A comparison of maximum zone-centre phonon frequency without LO shift, volume per atom and density in crystals of four elements

This table reports calculated maximum zone-centre phonon frequency without LO shift, volume per atom and density for 8 crystals of four elements. All values come from GFN1-xTB calculations performed in tblite.

| crystal | max. phonon at Γ, no LO shift (cm⁻¹) | volume per atom (Å³) | density (g/cm³) |
|---|---|---|---|
| GaB5PN5 (Cm) | 1327.4 | 12.445 | 2.50 |
| Si6Ge3Sn2C5 (P3m1) | 743.7 | 15.394 | 4.61 |
| In4BAsP4 (Imm2) | 561.1 | 23.599 | 4.71 |
| Al5SbAs2P2 (Imm2) | 417.4 | 22.150 | 3.51 |
| LiZr4CuS8 (F-43m) | 377.2 | 20.270 | 4.05 |
| AlGa3InAs5 (R3m) | 335.8 | 23.759 | 5.07 |
| Al2In2SbAs3 (R3m) | 322.7 | 25.154 | 5.20 |
| LiAg3Br2Cl2 (P4mm) | 320.9 | 22.391 | 5.20 |

Taking separately the 3 crystals that contain phosphorus, one finds a mean density of 3.57 g/cm³ for them and of 4.83 g/cm³ for the rest. Crystals with a higher density tend to have a larger volume per atom as well, although the trend is not without exceptions.

One departure from the trend concerns Si6Ge3Sn2C5 and Al5SbAs2P2. With 4.61 g/cm³ against 3.51 g/cm³, Si6Ge3Sn2C5 has the higher density, but its volume per atom (15.394 Å³) is smaller than that of Al5SbAs2P2 (22.150 Å³). The density of a crystal is obtained as the mean atomic mass divided by the volume per atom. In units of u and Å³, a factor of 1.6605 converts this to g/cm³.